For this exercise I calculated the band gaps of 8 crystals that contain germanium with PBE0, running PySCF, and collected the results in the table below. The crystal structures come from an earlier relaxation with PBE. Only the mean atomic mass is not a calculated result here. The formula determines it.

| crystal | structure | band gap (eV) | mean atomic mass (u) |
|---|---|---|---|
| SiGeSn2 | R3m | 0.8 | 84.5 |
| SiGe7 | P-43m | 1.3 | 67.1 |
| SiGe3 | P-4m2 | 1.4 | 61.5 |
| SiGe | Pnma | 1.5 | 50.4 |
| SiGe | Imm2 | 1.8 | 50.4 |
| Si5Ge3 | P-43m | 1.9 | 44.8 |
| GeO2 | rutile | 3.5 | 34.9 |
| Si3GeC4 | P-43m | 3.3 | 25.6 |

As a rule, where the band gap is larger, the mean atomic mass is lower. Among the exceptions I count GeO2 and Si3GeC4. Here the crystal with the larger band gap, GeO2 (3.5 eV against 3.3 eV), has the higher mean atomic mass (34.9 u against 25.6 u). Of all entries, GeO2 has the largest band gap, at 3.5 eV, and SiGeSn2 the smallest, at 0.8 eV.